### Table of electron mean free path at 300 K, Debye temperature and product of resistivity and mean free path: crystals of two elements

The table below lists the electron mean free path at 300 K, Debye temperature and product of resistivity and mean free path of 15 crystals of two elements, all calculated with PBEsol in the unnamed plane-wave code.

<table>
<tr><th>crystal</th><th>electron mean free path at 300 K (nm)</th><th>elastic Debye temperature (K)</th><th>resistivity × mean free path (×10⁻¹⁶ Ω m²)</th></tr>
<tr><td>TiMo (Cmmm)</td><td>3.7</td><td>346.6</td><td>5.32</td></tr>
<tr><td>MoH2 (fluorite)</td><td>3.1</td><td>614.6</td><td>5.54</td></tr>
<tr><td>NiMo3 (Cu3Au type)</td><td>5.7</td><td>404.0</td><td>5.90</td></tr>
<tr><td>CuMo (P4/mmm)</td><td>6.2</td><td>358.9</td><td>5.94</td></tr>
<tr><td>Ru3Si2 (P-3m1)</td><td>2.7</td><td>399.5</td><td>6.07</td></tr>
<tr><td>V5Ru (Cmmm)</td><td>5.5</td><td>424.8</td><td>6.20</td></tr>
<tr><td>Nb2Mo3 (R-3m)</td><td>15.6</td><td>414.1</td><td>7.19</td></tr>
<tr><td>CuIr (Pmmn)</td><td>5.5</td><td>341.6</td><td>7.57</td></tr>
<tr><td>Co2P (antifluorite)</td><td>17.3</td><td>591.8</td><td>8.13</td></tr>
<tr><td>TiS (P4/nmm)</td><td>2.3</td><td>461.1</td><td>8.30</td></tr>
<tr><td>Pd3Mo (I4/mmm)</td><td>7.4</td><td>405.6</td><td>9.72</td></tr>
<tr><td>SrPd5 (P6/mmm)</td><td>6.6</td><td>311.5</td><td>9.77</td></tr>
<tr><td>V2Al (I4/mmm)</td><td>3.9</td><td>601.9</td><td>10.57</td></tr>
<tr><td>Al5Co (P2/m)</td><td>13.7</td><td>553.6</td><td>13.43</td></tr>
<tr><td>LaMg2 (cubic Laves)</td><td>2.7</td><td>243.5</td><td>15.47</td></tr>
</table>

The highest Debye temperature in this set belongs to MoH2 (614.6 K). The lowest belongs to LaMg2 (243.5 K). The electron mean free path at 300 K does not follow the Debye temperature in any obvious pattern within this set. Although Co2P and V2Al match closely in Debye temperature, at 591.8 K and 601.9 K, they differ clearly in electron mean free path at 300 K, at 17.3 nm and 3.9 nm.